Table of volume per atom, minimum optical phonon frequency and maximum zone-centre phonon frequency without LO shift, crystals that contain silicon

The table below lists volume per atom, minimum optical phonon frequency and maximum zone-centre phonon frequency without LO shift for 7 crystals that contain silicon, calculated with PBEsol in GPAW 26.7.0.

\begin{tabular}{lrrr}
\hline
crystal & volume per atom (Å³) & min. optical phonon at Γ (cm⁻¹) & max. phonon at Γ, no LO shift (cm⁻¹) \\
\hline
Ti2SiGe (P-6m2) & 16.93 & 181 & 409.6 \\
Si4Ge3Sn (Pmm2) & 22.72 & 66 & 400.2 \\
WSi2 (P6\_222) & 13.36 & 154 & 420.1 \\
FeRu2Si (Heusler) & 12.49 & 224 & 307.6 \\
NbSiC2 (P3m1) & 12.09 & 144 & 711.9 \\
Si3Sn (R3m) & 23.34 & 73 & 465.9 \\
CaIn2Si2 (P4mm) & 27.06 & 44 & 327.4 \\
\hline
\end{tabular}

Sorting by minimum optical phonon frequency roughly reverses the order by volume per atom, with a higher minimum optical phonon frequency usually meaning a smaller volume per atom. The tendency breaks for Ti2SiGe and NbSiC2. Although the minimum optical phonon frequency of Ti2SiGe (181 cm⁻¹) is higher than that of NbSiC2 (144 cm⁻¹), the volume per atom of Ti2SiGe (16.93 Å³) is larger than that of NbSiC2 (12.09 Å³). The largest volume per atom in the table belongs to CaIn2Si2 (27.06 Å³), the smallest to NbSiC2 (12.09 Å³).